Below are minimum direct gaps of 18 crystals of space group R3. None of the values is measured. They were computed in GPAW 26.7.0 with WC. These calculations start from structures relaxed with r2SCAN. Unlike the other columns, the mean atomic mass is taken from the formula.

| crystal | mean atomic mass (u) | minimum direct gap (eV) |
|---|---|---|
| AlB5N6 | 14 | 5.490 |
| ScAl2GaO6 | 26 | 4.608 |
| NaLiNb2O6 | 31 | 3.315 |
| ScGa2InO6 | 40 | 2.946 |
| NaTi2BiO6 | 42 | 2.818 |
| Na2TaNbO6 | 42 | 2.797 |
| Si5SnC6 | 28 | 2.546 |
| KNaNb2O6 | 34 | 2.366 |
| AlGa5N6 | 38 | 2.313 |
| NaNb2AgO6 | 41 | 2.187 |
| ScAl2GaS6 | 36 | 1.569 |
| Na2TaNbS6 | 51 | 1.091 |
| Al2Se3 | 58 | 1.025 |
| ScAl2GaSe6 | 64 | 0.905 |
| Na2TaNbSe6 | 79 | 0.844 |
| Ga2InN3 | 49 | 0.826 |
| Ru4Si3Ge | 70 | 0.291 |
| AlIn5N6 | 57 | 0.224 |

At the top of the minimum direct gap range is AlB5N6, with 5.490 eV. At the bottom is AlIn5N6, with 0.224 eV. Sorting by minimum direct gap roughly reverses the order by mean atomic mass. The crystals with a larger minimum direct gap mostly show a lower mean atomic mass. Compare NaTi2BiO6 with ScAl2GaS6. The minimum direct gap of NaTi2BiO6 is larger, at 2.818 eV against 1.569 eV. The mean atomic mass of NaTi2BiO6 is higher, at 42 u against 36 u. This breaks the trend. Along ScAl2GaO6 4.608 eV, ScAl2GaS6 1.569 eV, ScAl2GaSe6 0.905 eV, one element moves down a group. The minimum direct gap goes down without a break.